**Table of electron affinity, minimum direct gap and ionisation energy for films that contain gallium**

For 13 films that contain gallium, we worked out the electron affinity, minimum direct gap and ionisation energy. The method was PBEsol+D3(BJ), and the program was GPAW. The table shows the values. The structures used here come from an earlier relaxation with PBEsol.

```
crystal	crystal structure	film	electron affinity (eV)	minimum direct gap (eV)	ionisation energy (eV)
Ga2InAsP2(010)	Imm2	8.0 Å	4.17	1.154	4.973
AlGa2SbAs2(010)	Imm2	8.3 Å	4.11	0.944	4.808
GaIn2Sb3(100)	I-4m2	9.0 Å	4.05	0.493	4.542
Ga3SbAs2(010)	Imm2	18.5 Å	3.95	0.559	4.496
AlGaSbAs(11-20)	R3m	12.6 Å	4.20	0.645	4.842
GaN(110)	zinc blende	9.5 Å	4.19	1.744	5.866
AlGaPN(11-20)	P3m1	7.0 Å	4.27	1.087	5.360
Ga2AsN(11-20)	P3m1	7.1 Å	4.30	0.651	4.938
GaSb(10-10)	wurtzite	14.9 Å	3.89	0.632	4.343
Ga2AsP(11-20)	P3m1	7.8 Å	3.77	1.823	5.328
GaInO3(10-10)	P6_3/mmc	8.6 Å	5.11	1.255	6.218
AlGaSbP(11-20)	P3m1	8.2 Å	3.90	1.259	5.087
GaInP2(11-20)	P3m1	4.0 Å	3.72	1.968	5.600
```

In most cases, a larger minimum direct gap goes with a higher ionisation energy. There may be exceptions. Ga2AsP(11-20) does not fit the trend when compared with GaInO3(10-10). It has the larger minimum direct gap of the two (1.823 eV and 1.255 eV). However, its ionisation energy is lower (5.328 eV and 6.218 eV).